For 9 crystals that contain titanium, the maximum atomic spin moments given in the table were obtained from optB86b-vdW calculations performed with VASP 6.6.1. The mean atomic mass given in the table follows from the composition alone and does not depend on the calculations.

```
crystal    structure  max. spin moment of an atom (μB)  mean atomic mass (u)
TiSnH6         Fm-3m                               1.3                  21.6
TiCrN2        P4/mmm                               2.4                  32.0
Ti2FeS4       spinel                               2.6                  40.0
NaTiBrN          R3m                               0.8                  41.2
SrTi2Si2       P-3m1                               0.7                  47.9
Ba2TiRuO6      Fm-3m                               1.4                  52.0
TiCu7          Fm-3m                               0.5                  61.6
TiNbCo6        P-6m2                               0.0                  61.8
TiTeS          P-6m2                               0.2                  69.2
```

In general, a larger maximum atomic spin moment goes along with a lower mean atomic mass in this set. This trend does not hold for every pair, however. Of Ti2FeS4 and TiSnH6, Ti2FeS4 has the larger maximum atomic spin moment (2.6 μB against 1.3 μB), yet its mean atomic mass (40.0 u) is higher than that of TiSnH6 (21.6 u).

A further exception concerns Ba2TiRuO6 and NaTiBrN: although Ba2TiRuO6 has the larger maximum atomic spin moment (1.4 μB against 0.8 μB), its mean atomic mass of 52.0 u is higher than the 41.2 u found for NaTiBrN. Of all entries, Ti2FeS4 shows the largest maximum atomic spin moment, 2.6 μB, and TiNbCo6 the smallest, 0.0 μB.